# Calculated density of states near the Fermi level and work function of films that contain phosphorus

For 9 films that contain phosphorus, the table gives density of states near the Fermi level and work function. The values come from LDA calculations that I run in CP2K. For the structures, I rely on relaxations done with PBEsol before the present calculations.

```
crystal         crystal structure                    film  DOS within 0.2 eV of the Fermi level (states/eV per atom)  work function (eV)
Ni3Mo2P(10-10)           P6_3/mmc                  12.2 Å                                                        1.1                5.04
ScP(110)                rock salt                   5.6 Å                                                        0.4                4.47
Fe2As3P(100)                    –  10 Å, P at the surface                                                        0.5                4.96
TiP(11-20)               P6_3/mmc                   3.5 Å                                                        0.6                5.25
MnP(100)                     Pnma                   7.7 Å                                                        0.8                4.88
Zr3PN2(10-10)                   –   8 Å, P at the surface                                                        0.5                5.20
La5As4P(100)                 Immm                   6.5 Å                                                        0.5                3.46
Ni2P(10-10)                 P-62m                  20.1 Å                                                        0.6                5.13
LaCo2P2(101)               I4/mmm                  10.6 Å                                                        0.8                4.68
```

The work function is largest for TiP(11-20), at 5.25 eV, and smallest for La5As4P(100), at 3.46 eV. I see no clear relation between the work function and the density of states near the Fermi level in this table.